**Worked example: the mean nearest-neighbour distance and minimum optical phonon frequency of crystals of space group P-6m2**

We begin with a table of 9 crystals of space group P-6m2. It shows the mean nearest-neighbour distance and minimum optical phonon frequency of each crystal, calculated in MACE 0.3.16 with MACE-MPA-0.

```
crystal    mean nearest-neighbour distance (Å)  min. optical phonon at Γ (cm⁻¹)
AlCu2BC2                                  2.02                          -375.27
BaCaMn2O6                                 2.11                          -169.91
Nb3CrC2N2                                 2.18                           -80.39
GaInAg2O4                                 2.11                            20.67
VMoAs2                                    2.52                            41.94
Sc2AgAuO4                                 2.10                            43.02
Zr5Hf3N8                                  2.28                            51.34
Al5CuRu4                                  2.54                            53.93
Sc2InP3                                   2.68                            81.14
```

Among these crystals, the mean nearest-neighbour distance is largest for Sc2InP3 and smallest for AlCu2BC2, with values of 2.68 Å and 2.02 Å respectively. There is a general tendency for the minimum optical phonon frequency to be higher where the mean nearest-neighbour distance is larger.

The trend does not hold for Nb3CrC2N2 and Sc2AgAuO4. Although the mean nearest-neighbour distance of Nb3CrC2N2 is larger (2.18 Å compared with 2.10 Å), its minimum optical phonon frequency of -80.39 cm⁻¹ is lower than the 43.02 cm⁻¹ of Sc2AgAuO4. A similar mean nearest-neighbour distance does not imply a similar minimum optical phonon frequency, as BaCaMn2O6 (2.11 Å, -169.91 cm⁻¹) and Sc2AgAuO4 (2.10 Å, 43.02 cm⁻¹) show. It is customary to report imaginary phonon frequencies as negative values, and the table follows that practice. A negative frequency therefore shows that the structure is not stable in this form.